**Calculated effective hole mass and effective electron mass, crystals that contain aluminium**

This table holds effective hole mass and effective electron mass of 8 crystals that contain aluminium. None of it is measured. I calculated everything with PBE in CP2K 2026.2. The geometries come from an earlier r2SCAN relaxation. The mean atomic mass follows from the formula alone.

| crystal | structure | mean atomic mass (u) | hole mass (mₑ) | electron mass (mₑ) |
|---|---|---|---|---|
| Al3Sb2As | Cm | 67 | 0.192 | 0.106 |
| YScAlN3 | Pm | 34 | 0.703 | 0.332 |
| LaLuAl2O6 | P-3m1 | 46 | 1.746 | 0.388 |
| HfAl2O5 | Cmcm | 39 | 1.092 | 0.448 |
| YAlO3 | cubic perovskite | 33 | 0.744 | 0.453 |
| TaNb3Al4O16 | Immm | 34 | 1.661 | 0.909 |
| SrTiAl2O6 | I-42m | 29 | 1.034 | 1.343 |
| ScAlO3 | C2/c | 24 | 0.933 | 2.379 |

The effective electron mass and the mean atomic mass tend to move in opposite directions here. HfAl2O5 and YScAlN3 go against this. HfAl2O5 has the larger effective electron mass (0.448 mₑ against 0.332 mₑ), yet its mean atomic mass is higher: 39 u against 34 u. The effective electron mass ranges from 0.106 mₑ for Al3Sb2As to 2.379 mₑ for ScAlO3.